**Crystals that contain aluminium, calculated band gap and effective electron mass**

The table lists the band gap and effective electron mass of 11 crystals that contain aluminium, calculated with MVS in VASP. The crystal structures were relaxed beforehand with r2SCAN, a different method from the one used for these values. The mean atomic mass given in the table derives from the formula alone.

| crystal | band gap (eV) | electron mass (mₑ) | mean atomic mass (u) |
|---|---|---|---|
| AlInO3 (R3c) | 3.6 | 0.32 | 38.0 |
| Be2AlCuS4 (I-42m) | 2.8 | 0.43 | 29.6 |
| ZnAlAsSe (R3m) | 2.7 | 0.35 | 61.6 |
| CaAlNO (Pmc2_1) | 2.6 | 0.40 | 24.3 |
| Al2InAsP2 (P3m1) | 2.0 | 0.34 | 50.9 |
| Al2Cu2TeS3 (C2) | 1.9 | 0.32 | 50.6 |
| AlHgAsSe (R3m) | 1.7 | 0.14 | 95.4 |
| AlCdNO (Pmc2_1) | 1.4 | 0.25 | 42.3 |
| Al2Ga2SbAs3 (Amm2) | 1.3 | 0.16 | 67.5 |
| Al3AsPN (Imm2) | 1.2 | 0.28 | 33.5 |
| Al2BAsP2 (P3m1) | 1.1 | 0.20 | 33.6 |

- The effective electron mass ranges from 0.14 mₑ for AlHgAsSe to 0.43 mₑ for Be2AlCuS4.
- The band gap and the effective electron mass tend to increase together across the table.
- AlInO3 and CaAlNO are one exception. AlInO3 has the larger band gap of the two, 3.6 eV compared with 2.6 eV, while its effective electron mass, 0.32 mₑ, is smaller than that of CaAlNO, 0.40 mₑ.
- For the 6 crystals that contain arsenic, the effective electron mass averages 0.24 mₑ. The remaining crystals average 0.34 mₑ.